The following 12 crystals of space group Pmm2 were calculated with MACE-MPA-0 in MACE, and the table gives their density and volume per atom. Mean atomic masses follow from the formula of each crystal and are not results of the calculations.

| crystal | mean atomic mass (u) | density (g/cm³) | volume per atom (Å³) |
|---|---|---|---|
| SnPb7 | 196.1 | 7.816 | 41.7 |
| In2Cd3Pt3 | 144.0 | 12.667 | 18.9 |
| CuPd3Sn2Bi2 | 129.8 | 9.908 | 21.8 |
| Ti2AuPd | 99.8 | 10.191 | 16.3 |
| In4As3P | 89.4 | 5.144 | 28.9 |
| Ta2WMoC4 | 86.2 | 13.219 | 10.8 |
| AlGaIn2As4 | 78.3 | 4.892 | 26.6 |
| Ba2LaCu2BiO7 | 66.3 | 7.020 | 15.7 |
| FeCo3 | 58.2 | 8.621 | 11.2 |
| Zr3Ti4NbSi8 | 48.9 | 5.041 | 16.1 |
| ZrTi2VSi8 | 38.5 | 4.412 | 14.5 |
| SiGe3O8 | 31.2 | 5.575 | 9.3 |

The volume per atom ranges from 9.3 Å³ for SiGe3O8 to 41.7 Å³ for SnPb7. A higher mean atomic mass mostly goes with a larger volume per atom in this set. A counterexample is Ta2WMoC4 against Zr3Ti4NbSi8: its mean atomic mass is higher (86.2 u against 48.9 u), but its volume per atom of 10.8 Å³ is smaller than the 16.1 Å³ of Zr3Ti4NbSi8. The mean volume per atom is 13.3 Å³ over the 3 crystals that contain silicon and 21.3 Å³ over all other entries.